**A comparison of density, net spin moment per atom and mean nearest-neighbour distance in crystals of three elements**

Listed below are the density, net spin moment per atom and mean nearest-neighbour distance of 14 crystals of three elements, as obtained from calculations at the PBEsol level with VASP 6.6.1. The mean atomic mass requires no calculation of the kind reported here, since it is fixed by the chemical formula.

| crystal | structure | mean atomic mass (u) | density (g/cm³) | net moment per atom (μB) | mean nearest-neighbour distance (Å) |
|---|---|---|---|---|---|
| LiMnO2 | Fddd | 23.47 | 4.328 | 0.0 | 1.94 |
| Zr5VN6 | C2/m | 49.26 | 7.184 | 0.1 | 2.21 |
| Mg3Cu2O5 | R-3m | 28.00 | 4.978 | 0.2 | 2.10 |
| Zr3V2N5 | Immm | 44.56 | 6.921 | 0.2 | 2.17 |
| TiV3O8 | Cm | 27.39 | 4.037 | 0.2 | 1.82 |
| ZrV3O8 | C2/m | 31.00 | 4.946 | 0.2 | 1.92 |
| Ta2CoO6 | C2/m | 57.43 | 7.942 | 0.3 | 1.88 |
| In2Fe3Mo3 | R-3m | 85.63 | 9.786 | 0.5 | 2.58 |
| CoNi2Cu | P2/m | 59.97 | 9.385 | 0.7 | 2.44 |
| Cr2MoN3 | P-3m1 | 40.33 | 7.456 | 0.8 | 2.06 |
| MnRuGe | P6_3/mmc | 76.21 | 9.593 | 0.9 | 2.48 |
| Co3NiPd4 | R-3m | 82.65 | 10.777 | 1.0 | 2.60 |
| Co5Ni2Pt3 | P4/mmm | 99.73 | 13.822 | 1.1 | 2.53 |
| GdYAs2 | R-3m | 99.00 | 6.817 | 1.7 | 2.89 |

Of all entries, GdYAs2 has the largest net spin moment per atom and LiMnO2 the smallest net spin moment per atom, at 1.7 μB and 0.0 μB respectively. In the majority of cases, the crystals of higher mean atomic mass are also those of larger net spin moment per atom.

An exception is Ta2CoO6. Its mean atomic mass (57.43 u) is higher than that of Cr2MoN3 (40.33 u), yet its net spin moment per atom, 0.3 μB, is smaller than the 0.8 μB of Cr2MoN3. Crystals that contain oxygen, 5 in number, show a mean net spin moment per atom of 0.2 μB, while the others show 0.8 μB.